### The distance to the site's neighbours, density of states near the Fermi level and change in volume per atom of point defects in crystals that contain yttrium

This table brings together 9 point defects in crystals that contain yttrium and reports their distance to the site's neighbours, density of states near the Fermi level and change in volume per atom, which we compute with r2SCAN in the unnamed plane-wave code.

```
crystal  crystal structure                      defect  mean distance to neighbours (Å)  DOS within 0.4 eV of the Fermi level (states/eV per atom)  change in volume (%)
LaY                   P3m1                     12.5% K                            3.770                                                       1.48                   2.1
YC2                 I4/mmm   B-doped, cell of 24 atoms                            1.397                                                       0.25                   1.1
YIr2Si2             I4/mmm  Ge-doped, cell of 25 atoms                            2.467                                                       0.29                   0.7
Y2AlSi2               Immm                      10% Ga                            2.558                                                       0.44                   0.6
YGa3Pt               I-4m2  Zn-doped, cell of 25 atoms                            2.491                                                       0.40                  −0.1
Y2ZnPt              P4/mmm                      25% Ga                            3.272                                                       0.54                  −0.2
YRh2Ge2             I4/mmm                      10% Si                            2.387                                                       0.45                  −0.7
Th3Y            Cu3Au type  Hf-doped, cell of 32 atoms                            3.513                                                       1.49                  −1.2
Y5Si3             P6_3/mcm  Hf-doped, cell of 32 atoms                            2.977                                                       0.60                  −1.6
```

Of all entries, LaY with 12.5% K shows the largest distance to the site's neighbours (3.770 Å), while B-doped YC2 shows the smallest (1.397 Å). The table shows a tendency for the distance to the site's neighbours to increase along with the density of states near the Fermi level. One exception involves YRh2Ge2 with 10% Si and Zn-doped YGa3Pt. Although YRh2Ge2 with 10% Si has the higher density of states near the Fermi level, with 0.45 states/eV per atom against 0.40 states/eV per atom, its distance to the site's neighbours of 2.387 Å is smaller than that of Zn-doped YGa3Pt, 2.491 Å.